Crystals of three elements: calculated heat capacity at 300 K, longitudinal speed of sound, volume per atom and elastic constant C11

This memo covers 8 crystals of three elements. For each one the table gives the heat capacity at 300 K, longitudinal speed of sound, volume per atom and elastic constant C11, calculated with PBEsol in VASP.

| crystal | structure | isobaric heat capacity at 300 K (J/(K·mol of atoms)) | longitudinal speed of sound (km/s) | volume per atom (Å³) | C11 (GPa) |
|---|---|---|---|---|---|
| Hf3AlB8 | P6/mmm | 16 | 7.483 | 9.4 | 575 |
| HfSiO4 | I4_1/amd | 17 | 7.394 | 10.7 | 441 |
| YAsO4 | I4_1/amd | 19 | 6.638 | 13.1 | 240 |
| Sr2FeH6 | Fm-3m | 12 | 5.052 | 11.0 | 114 |
| CuBTe2 | I-42d | 22 | 4.641 | 21.2 | 122 |
| Al3GaSb4 | I-42m | 23 | 4.511 | 29.2 | 80 |
| In4SbAs3 | P-43m | 24 | 3.866 | 29.8 | 73 |
| LiAlTe2 | I-42d | 23 | 3.374 | 29.5 | 41 |

Crystals with a higher heat capacity at 300 K tend to have a larger volume per atom as well, though not in every case. I find that Hf3AlB8 and Sr2FeH6 break the tendency. Hf3AlB8 has the higher heat capacity at 300 K (16 J/(K·mol of atoms) to 12 J/(K·mol of atoms)), while its volume per atom, 9.4 Å³, is smaller than that of Sr2FeH6, 11.0 Å³. No crystal in the table exceeds In4SbAs3 in heat capacity at 300 K (24 J/(K·mol of atoms)), and none falls below Sr2FeH6 (12 J/(K·mol of atoms)).